## Net spin moment per atom and energy above the bulk across single layers

We calculate the net spin moment per atom and energy above the bulk of 13 single layers with rev-vdW-DF2 in VASP and collect the values in the table below.

| crystal | net moment per atom (μB) | energy above the bulk (J/m²) |
|---|---|---|
| VCrCl2O2 | 0.83 | 0.22 |
| MnI2 | 1.67 | 0.22 |
| NiH2O2 | 0.40 | 0.54 |
| FeCl3 | 1.25 | 0.21 |
| Ni2SbPS6 | 0.20 | 0.38 |
| Ni3BrCl5 | 0.67 | 0.23 |
| CrAsBr | 0.67 | 0.37 |
| FeBi2Se4 | 0.57 | 0.31 |
| NiSnCl2O2 | 0.33 | 0.33 |
| NiI2 | 0.67 | 0.25 |
| Cr3CoS4Br4 | 0.75 | 0.26 |
| MnPS3 | 1.00 | 0.29 |
| TiNiBr2O2 | 0.33 | 0.25 |

The table shows a tendency for the energy above the bulk to decrease as the net spin moment per atom increases. CrAsBr and TiNiBr2O2 go against this tendency: CrAsBr has the larger net spin moment per atom (0.67 μB against 0.33 μB), yet its energy above the bulk is higher (0.37 J/m² against 0.25 J/m²).

Likewise, MnPS3 shows a larger net spin moment per atom than Ni3BrCl5 (1.00 μB versus 0.67 μB) and still has an energy above the bulk (0.29 J/m²) that is higher than that of Ni3BrCl5 (0.23 J/m²). The energy above the bulk peaks at 0.54 J/m² for NiH2O2 and bottoms out at 0.21 J/m² for FeCl3.